The table gives formation energy and volume per atom for 8 crystals of 5 elements, calculated with SevenNet-0 in SevenNet. The mean atomic mass is not a calculated result but follows from the formula.

```
crystal         structure  formation energy (eV/atom)  mean atomic mass (u)  volume per atom (Å³)
La3Sc2Al2BiO12        P-4                     −3.1195                 48.08                12.189
Ba4ZrTi2SnO12        Pmm2                     −2.9559                 52.35                14.376
LiLaTiNbO6          F-43m                     −2.8145                 38.26                12.523
BaHfSnPbO6            I-4                     −2.4319                 73.77                14.399
BaHfSnPbO6           P4mm                     −2.4152                 73.77                14.486
Sc6Al3Ga2BN12        P31m                     −1.2361                 27.88                12.230
KNaBi8I2O12          Immm                     −1.0900                 90.82                26.126
Fe2CoNiPt3Rh           Pm                     −0.1018                114.68                13.379
```

Volume per atom ranges from 12.189 Å³ for La3Sc2Al2BiO12 to 26.126 Å³ for KNaBi8I2O12. Broadly, mean atomic mass rises with volume per atom. BaHfSnPbO6 (P4mm) and Fe2CoNiPt3Rh go against this tendency. The volume per atom of BaHfSnPbO6 (P4mm) is 14.486 Å³ and that of Fe2CoNiPt3Rh is 13.379 Å³, but the mean atomic mass of BaHfSnPbO6 (P4mm), 73.77 u, is lower than that of Fe2CoNiPt3Rh, 114.68 u.